### Calculated electron affinity, ionisation energy and minimum direct gap of films that contain arsenic

This section reports electron affinity, ionisation energy and minimum direct gap of 6 films that contain arsenic, computed with WC in PySCF. All calculations used geometries relaxed beforehand with r2SCAN.

```
crystal          crystal structure    film  electron affinity (eV)  ionisation energy (eV)  minimum direct gap (eV)
Al2InAs3(11-20)               P3m1   4.1 Å                    3.56                     5.4                     1.97
Al2SbAs(11-20)                 R3m  10.5 Å                    4.39                     4.9                     0.99
CdSnAs2(110)                 I-42d   8.7 Å                    4.16                     4.8                     0.81
InAs(110)              zinc blende   6.5 Å                    4.39                     4.8                     0.87
AlTlAsP(11-20)                P3m1  12.3 Å                    4.24                     4.7                     0.57
In3Sb2As(100)                I-4m2   4.5 Å                    3.88                     4.7                     0.86
```

The largest minimum direct gap in the table belongs to Al2InAs3(11-20) (1.97 eV), the smallest to AlTlAsP(11-20) (0.57 eV). In general, the ionisation energy is higher where the minimum direct gap is larger. The relation is a tendency, not a rule. In3Sb2As(100) and CdSnAs2(110) do not follow this tendency. In3Sb2As(100) has the larger minimum direct gap (0.86 eV against 0.81 eV), but its ionisation energy (4.7 eV) is lower than that of CdSnAs2(110) (4.8 eV). A mean minimum direct gap of 1.23 eV is found for the 3 crystals that contain indium, and one of 0.79 eV for the rest.